# Calculated band gap, ionisation energy and electron affinity for films that contain sulfur

We calculated the band gap, ionisation energy and electron affinity of 11 films that contain sulfur with PBE in VASP, and the table collects the results. A relaxation with PBEsol preceded these calculations and fixed the structures.

```
crystal           crystal structure                    film  band gap (eV)  ionisation energy (eV)  electron affinity (eV)
ZnSiS3(010)                      Cc                  16.7 Å          1.752                    5.99                   4.238
SnSO(001)                     P2_13                   8.6 Å          0.733                    6.00                   5.264
CdHg2S3(11-20)                 P3m1                   8.3 Å          1.038                    5.65                   4.615
KBiS2(11-20)                   R-3m                  12.3 Å          1.846                    4.43                   2.587
Pb5TeSeS3(11-20)                R3m                   4.3 Å          1.552                    4.72                   3.164
BaCu2S2(100)                 I4/mmm                   7.7 Å          0.525                    3.72                   3.194
InCuSeS(11-20)                 P3m1                   6.0 Å          0.565                    5.03                   4.468
ZrS2(001)                    P2_1/c                  15.6 Å          0.948                    5.41                   4.462
In2CS(11-20)                   P3m1                   7.6 Å          0.513                    4.90                   4.386
SnPbSeS(11-20)                  R3m                   8.4 Å          0.937                    4.43                   3.489
Mg2Si2SO5(100)                    –  12 Å, S at the surface          2.545                    5.86                   3.315
```

- SnSO(001) has the largest electron affinity in the table, 5.264 eV, and KBiS2(11-20) the smallest, 2.587 eV.
- The ionisation energy and the electron affinity tend to rise together: a higher ionisation energy usually means a larger electron affinity.
- The tendency does not hold for ZnSiS3(010) and InCuSeS(11-20). Although ZnSiS3(010) has the higher ionisation energy, 5.99 eV compared with 5.03 eV, its electron affinity of 4.238 eV is smaller than the 4.468 eV of InCuSeS(11-20).
- Mg2Si2SO5(100) and In2CS(11-20) form a further exception: Mg2Si2SO5(100) has the higher ionisation energy (5.86 eV against 4.90 eV), yet its electron affinity of 3.315 eV is smaller than the 4.386 eV of In2CS(11-20).